Computed lattice parameter b and volume per atom across crystals of space group Ccce

The following values of lattice parameter b and volume per atom were calculated for 13 crystals of space group Ccce with MACE-MPA-0, using MACE 0.3.16.

```
crystal	b (Å)	volume per atom (Å³)
Al4Cu	10.66	17.0
AuGe4	11.38	19.7
Ag4Pd	12.72	19.7
InAg4	14.67	21.3
Ag4Bi	15.27	22.1
In4Pd	12.08	24.5
CuSn4	12.03	24.6
CuSb4	12.32	25.5
In4Au	12.05	25.7
AuSn4	12.08	26.2
AuSb4	12.58	27.3
PdPb4	12.24	28.6
PtPb4	12.43	28.6
```

The lattice parameter b varies without clear dependence on the volume per atom in this table. For the 3 crystals that contain silver, the mean volume per atom is 21.0 Å³. For the remaining crystals it is 24.8 Å³.